### Calculated distance to the site's neighbours and change in volume per atom for a set of point defects in crystals that contain germanium

The following table summarizes calculated distance to the site's neighbours and change in volume per atom for 15 point defects in crystals that contain germanium. The calculations employed r2SCAN as implemented in VASP.

```
crystal,crystal structure,defect,mean distance to neighbours (Å),change in volume (%)
Ge5Sn3,P-43m,8.33% C,2.1006,-4.879
GeSnO4,P-42_1m,"Al-doped, cell of 24 atoms",1.9321,-3.192
Si2Ge,P3m1,12.5% P,2.3128,-1.299
Si6Ge5C,Cm,6.67% P,2.3099,-1.103
Ti4Si3Ge,Fmmm,"Al-doped, cell of 32 atoms",2.7423,-0.227
YAl2Ge2,P-3m1,"Si-doped, cell of 30 atoms",2.4955,-0.213
Si3Ge5Sn2,R3m,"P-doped, cell of 30 atoms",2.4791,-0.146
SrPd2Ge2,I4/mmm,"Pt-doped, cell of 25 atoms",2.5097,0.104
Ru4SiGe3,R3,"Ir-doped, cell of 32 atoms",2.7833,0.385
SiGe2,C2/m,12.5% Mn,2.4426,0.896
SiGe5,P-3m1,3.33% In,2.5786,1.187
NiPdGe,P4/nmm,25% Fe,2.6189,1.391
SiGe,C2/m,8.33% Sb,2.5961,1.889
WSiGe,Cm,20% Sb,2.7410,3.779
Si8GeSn3,P31m,12.5% Sb,2.7474,4.856
```

The change in volume per atom generally follows the distance to the site's neighbours, being larger in crystals whose distance to the site's neighbours is larger. A counterexample is given by Al-doped Ti4Si3Ge and SiGe2 with 12.5% Mn. With a distance to the site's neighbours of 2.7423 Å, Al-doped Ti4Si3Ge exceeds SiGe2 with 12.5% Mn (2.4426 Å) in this respect, but its change in volume per atom, -0.227 %, is smaller than the 0.896 % found for SiGe2 with 12.5% Mn.

Similarly, Ir-doped Ru4SiGe3 and SiGe with 8.33% Sb depart from the trend: although the distance to the site's neighbours of Ir-doped Ru4SiGe3 is larger (2.7833 Å compared with 2.5961 Å), its change in volume per atom is smaller (0.385 % versus 1.889 %). The mean change in volume per atom is 1.022 % for the 10 crystals that contain silicon and -1.358 % for all others.